Below are calculated values of longitudinal speed of sound, transverse speed of sound, bulk modulus and Fermi velocity for 8 crystals that contain thorium. The calculations used PBEsol in the unnamed code.

| crystal | longitudinal speed of sound (km/s) | transverse speed of sound (km/s) | bulk modulus (GPa) | mean Fermi velocity (×10⁵ m/s) |
|---|---|---|---|---|
| ThAl (Cmcm) | 3.79 | 2.021 | 74.5 | 3.500 |
| ThN (rock salt) | 5.08 | 2.731 | 192.7 | 7.290 |
| ThRh (Cmcm) | 3.56 | 1.331 | 128.0 | 5.725 |
| ThIr (Cmcm) | 3.41 | 1.251 | 147.5 | 6.107 |
| ThAu (Cmcm) | 3.10 | 1.339 | 102.3 | 3.310 |
| ThCu2 (P6/mmm) | 3.82 | 1.864 | 107.2 | 4.157 |
| ThSi2 (P6/mmm) | 4.83 | 2.554 | 117.5 | 5.961 |
| ThGa (Cmcm) | 3.77 | 2.091 | 84.7 | 3.832 |

The longitudinal speed of sound ranges from 3.10 km/s for ThAu to 5.08 km/s for ThN. Sorting by transverse speed of sound roughly sorts by longitudinal speed of sound in the same direction. The match is not exact. ThGa and ThCu2 do not fit the tendency. The transverse speed of sound is 2.091 km/s for ThGa and 1.864 km/s for ThCu2. The longitudinal speed of sound is 3.77 km/s for ThGa and 3.82 km/s for ThCu2, so the longitudinal speed of sound of ThGa is lower.